We calculate the shear modulus, density and elastic constant C12 of 12 crystals of three elements with SevenNet-0, running SevenNet, and collect the results in this table. The formula alone fixes the mean atomic mass, so this column is not a calculated result.

\begin{tabular}{lrrrr}
\hline
crystal & shear modulus (GPa) & density (g/cm³) & C12 (GPa) & mean atomic mass (u) \\
\hline
InBP2 (P3m1) & 21.85 & 4.4 & 51.60 & 46.9 \\
Ni2CuPt12 (I4/m) & 44.23 & 18.7 & 179.49 & 168.1 \\
Al5AsP4 (I-4m2) & 32.82 & 2.6 & 50.02 & 33.4 \\
ZrWC (P3m1) & 67.11 & 10.9 & 177.23 & 95.7 \\
AlInO3 (R-3c) & 59.76 & 6.1 & 202.85 & 38.0 \\
LaFeS3 (cubic perovskite) & 20.12 & 5.2 & 68.23 & 58.2 \\
Mn5Ni4Pt (P4/mmm) & 27.99 & 9.0 & 144.89 & 70.5 \\
AlIn4Sb5 (I-4) & 12.64 & 5.2 & 31.03 & 109.5 \\
TiNb2C (R-3m) & 36.73 & 6.8 & 145.56 & 61.4 \\
TiNbFe4 (F-43m) & 52.98 & 7.8 & 105.47 & 60.7 \\
Al2PdRu (P4/mmm) & 49.49 & 7.8 & 172.52 & 65.4 \\
TaCo6Mo (P4/mmm) & 66.42 & 11.0 & 222.12 & 78.8 \\
\hline
\end{tabular}

The table's highest elastic constant C12 belongs to TaCo6Mo (222.12 GPa), its lowest to AlIn4Sb5 (31.03 GPa). The data show a tendency for the shear modulus to follow the elastic constant C12, so crystals with a higher elastic constant C12 mostly show a higher shear modulus. Ni2CuPt12 breaks the pattern relative to TiNbFe4. Its elastic constant C12 is higher (179.49 GPa against 105.47 GPa), while its shear modulus is lower (44.23 GPa against 52.98 GPa). AlInO3 and ZrWC give another counterexample. Compared with ZrWC, AlInO3 shows a higher elastic constant C12 (202.85 GPa versus 177.23 GPa) together with a lower shear modulus (59.76 GPa versus 67.11 GPa).